Computed Young's modulus and longitudinal speed of sound of crystals of two elements

For 10 crystals of two elements I computed Young's modulus and longitudinal speed of sound at the PET-MAD-S 1.6 level in UPET 0.3.1. The table gives the values.

| crystal | structure | Young's modulus (GPa) | longitudinal speed of sound (km/s) |
|---|---|---|---|
| SiGe | Pmma | 119 | 6.019 |
| Si9C | R3m | 151 | 8.610 |
| Ta2Mo | Fmmm | 151 | 3.933 |
| ThSc3 | Cu3Au type | 55 | 3.833 |
| Pd2Si | Pnnm | 92 | 4.420 |
| MoN | WC type | 298 | 6.755 |
| ScN | P6_3/mmc | 178 | 8.172 |
| InPd2 | P6_3/mmc | 87 | 3.984 |
| In5Ag2 | C2/m | 14 | 2.626 |
| HfAl | P4/mmm | 158 | 4.603 |

I find the highest Young's modulus for MoN (298 GPa) and the lowest for In5Ag2 (14 GPa). As a rule, the longitudinal speed of sound is higher where the Young's modulus is higher, though not in every case. Ta2Mo and Pd2Si are an exception. Ta2Mo has the higher Young's modulus (151 GPa against 92 GPa). Yet its longitudinal speed of sound is lower, at 3.933 km/s against 4.420 km/s. I record a further deviation for MoN relative to Si9C: the Young's modulus of MoN (298 GPa) is higher than that of Si9C (151 GPa), whereas the longitudinal speed of sound of MoN (6.755 km/s) is lower than that of Si9C (8.610 km/s).